Each row of the table belongs to one of 6 bromine-doped crystals and shows its change in volume per atom and maximum gap near the Fermi level, as GPAW calculates them with r2SCAN.

\begin{tabular}{lrrrr}
\hline
crystal & crystal structure & defect & change in volume (\%) & max. gap near the Fermi level (eV) \\
\hline
BaI2 & P-62m & Br-doped, cell of 27 atoms & -1.17 & 3.467 \\
SrCl2 & fluorite & Br-doped, cell of 24 atoms & 1.24 & 5.830 \\
LiHS & Pmc2\_1 & Br-doped, cell of 24 atoms & 1.73 & 2.563 \\
CuInS2 & P-4m2 & Br-doped, cell of 32 atoms & 2.94 & 0.211 \\
Zn3Cd2SeS4 & R3m & Br-doped, cell of 30 atoms & 3.36 & 1.018 \\
Na2Ag2TeSe & P4mm & Br-doped, cell of 24 atoms & 5.79 & 0.780 \\
\hline
\end{tabular}

Of all entries, Br-doped SrCl2 has the largest maximum gap near the Fermi level, at 5.830 eV, and Br-doped CuInS2 the smallest maximum gap near the Fermi level, at 0.211 eV. When we move to crystals whose change in volume per atom is larger, the maximum gap near the Fermi level mostly becomes smaller. Compare Br-doped SrCl2 with Br-doped BaI2: the change in volume per atom is 1.24 % for Br-doped SrCl2 and −1.17 % for Br-doped BaI2, while the maximum gap near the Fermi level is 5.830 eV and 3.467 eV. So the crystal with the larger change in volume per atom here has the larger maximum gap near the Fermi level. On average, the maximum gap near the Fermi level is 1.264 eV for the 3 crystals that contain sulfur and 3.359 eV for the rest.